## Crystals of space group I-42d that contain tellurium: elastic constant C33 and lattice parameter c

In this experiment 9 crystals of space group I-42d that contain tellurium were calculated with PET-OMat-S in UPET, and their elastic constant C33 and lattice parameter c are set out below.

| crystal | C33 (GPa) | c (Å) |
|---|---|---|
| In2GeTe | 53 | 13.0838 |
| Lu2GeTe | 48 | 13.5283 |
| LiGaTe2 | 40 | 12.0125 |
| Ga2SnTe | 54 | 12.7406 |
| LiAlTe2 | 39 | 11.9772 |
| AlCuTe2 | 67 | 12.0662 |
| LiInTe2 | 34 | 12.7424 |
| Tl2GeTe | 41 | 13.4977 |
| Sc2GeTe | 58 | 13.1063 |

Whether the elastic constant C33 is high or low tells little about the lattice parameter c of these crystals. No crystal in the table exceeds Lu2GeTe in lattice parameter c (13.5283 Å), and none falls below LiAlTe2 (11.9772 Å). Replacing one element by the next member down its group raises the lattice parameter c each time (LiAlTe2 11.9772 Å, LiGaTe2 12.0125 Å, LiInTe2 12.7424 Å). Dividing the table by whether the crystals contain germanium gives a mean lattice parameter c of 13.3040 Å for the 4 that do and 12.3078 Å for those that do not.